For this table I ran VASP with PBE on 11 crystals of space group P4_2/mmc and took their density and volume per atom from the output. The mean atomic mass I list is simply worked out from the formula of each crystal.

| crystal | mean atomic mass (u) | density (g/cm³) | volume per atom (Å³) |
|---|---|---|---|
| Si2Br | 45 | 2.28 | 32.98 |
| Si2Se | 45 | 2.28 | 32.76 |
| PtS2 | 86 | 6.37 | 22.54 |
| Be3Cl | 16 | 1.24 | 21.01 |
| Co2Sn | 79 | 6.40 | 20.45 |
| PtS | 114 | 9.91 | 19.02 |
| MgSnN | 52 | 4.57 | 19.00 |
| Os2W | 188 | 17.86 | 17.49 |
| Be2Al | 15 | 1.72 | 14.46 |
| Ga2GeO2 | 49 | 5.68 | 14.27 |
| BC2 | 12 | 2.53 | 7.62 |

The spread in volume per atom is set by Si2Br, at 32.98 Å³, and BC2, at 7.62 Å³. There is no pattern I can make out linking density to volume per atom for these crystals. Density is the mean atomic mass divided by the volume per atom. With the mass in u and the volume in Å³, multiplying by 1.6605 gives g/cm³.